We report the calculated lattice parameter c, mean nearest-neighbour distance and minimum direct gap of 7 crystals of space group P-3 that contain oxygen. All values come from PBE runs in VASP.

```
crystal,c (Å),mean nearest-neighbour distance (Å),minimum direct gap (eV)
BaLi2MgP2O8,7.1830,1.7536,5.750
K2Sr2Si2O7,8.0145,1.9107,3.216
K2Si2Pb2O7,7.8406,1.9259,3.293
SrLi2MgP2O8,6.9978,1.7358,5.739
CaLi2MgP2O8,6.8763,1.7165,5.615
BaNa2MgP2O8,7.0694,1.8052,5.303
Li2MgPbP2O8,7.0463,1.7420,4.875
```

The mean nearest-neighbour distance spans from 1.7165 Å for CaLi2MgP2O8 to 1.9259 Å for K2Si2Pb2O7. A larger mean nearest-neighbour distance mostly goes with a larger lattice parameter c. The trend does not hold for K2Si2Pb2O7 and K2Sr2Si2O7. Although the mean nearest-neighbour distance of K2Si2Pb2O7 is larger (1.9259 Å versus 1.9107 Å), its lattice parameter c, 7.8406 Å, is smaller than that of K2Sr2Si2O7, 8.0145 Å. Going down the group for the varied element, the mean nearest-neighbour distance increases at every step (CaLi2MgP2O8 1.7165 Å, SrLi2MgP2O8 1.7358 Å, BaLi2MgP2O8 1.7536 Å).